This table collects calculated work function and density of states near the Fermi level for 10 films that contain boron. The calculations were carried out in VASP with PBE.

\begin{tabular}{lrrrr}
\hline
crystal & crystal structure & film & work function (eV) & DOS within 0.2 eV of the Fermi level (states/eV per atom) \\
\hline
YB6(111) & Pm-3m & 11.8 Å & 4.3 & 0.10 \\
In2B5N7(110) & – & 9 Å, In at the surface & 4.1 & 0.23 \\
Mg2MnB6(001) & C2/m & 18.6 Å & 3.7 & 0.28 \\
Hf2Ta5B7(110) & – & 11 Å, Hf at the surface & 3.7 & 0.45 \\
V2B3(001) & Cmcm & 8.9 Å & 4.7 & 0.45 \\
VB(001) & Cmcm & 5.9 Å & 4.0 & 0.50 \\
MnCoB2(100) & Pmn2\_1 & 9.1 Å & 4.9 & 0.52 \\
ScNbB2(100) & Pmn2\_1 & 9.5 Å & 3.5 & 0.59 \\
FeCoB2(010) & Amm2 & 7.2 Å & 4.8 & 0.89 \\
CoNiB(010) & Ima2 & 5.0 Å & 4.3 & 1.07 \\
\hline
\end{tabular}

No clear trend links the work function to the density of states near the Fermi level in this set of results. The work function ranges from 3.5 eV for ScNbB2(100) up to 4.9 eV for MnCoB2(100). Averaged over the 3 crystals that contain cobalt, the work function is 4.7 eV, compared with 4.0 eV for the rest.